Minimum direct gap and effective electron mass for a set of crystals that contain oxygen

For 9 crystals that contain oxygen, the minimum direct gap and effective electron mass were calculated with PBEsol, using FLEUR, and are collected in the table below. Before these calculations, the structures had been relaxed with HSE06. Of the listed quantities, the mean atomic mass is the one that does not depend on the calculations, since the formula determines it.

\begin{tabular}{lrrr}
\hline
crystal & minimum direct gap (eV) & mean atomic mass (u) & electron mass (mₑ) \\
\hline
Lu2CdSiO6 (R-3) & 3.62 & 59 & 0.4 \\
LaGaO3 (cubic perovskite) & 3.56 & 51 & 0.6 \\
KNbO3 (R3m) & 3.42 & 36 & 0.8 \\
BaO (NiAs type) & 2.46 & 77 & 0.5 \\
SrSnO3 (I4/mcm) & 1.86 & 51 & 0.3 \\
ScTaSn2O6 (Fm-3m) & 1.78 & 56 & 0.2 \\
NaGaO2 (R-3m) & 1.44 & 31 & 0.3 \\
YMgNO (P4/mmm) & 0.99 & 36 & 0.2 \\
LuMgNO (P4/mmm) & 0.81 & 57 & 0.2 \\
\hline
\end{tabular}

As a tendency, a larger effective electron mass goes with a larger minimum direct gap. A few crystals may depart from it. An exception can be seen in KNbO3 and Lu2CdSiO6. With an effective electron mass of 0.8 mₑ against 0.4 mₑ, KNbO3 has the larger effective electron mass, and still its minimum direct gap is smaller: 3.42 eV against 3.62 eV for Lu2CdSiO6. Of the crystals in the table, Lu2CdSiO6 has the largest minimum direct gap (3.62 eV) and LuMgNO has the smallest minimum direct gap (0.81 eV).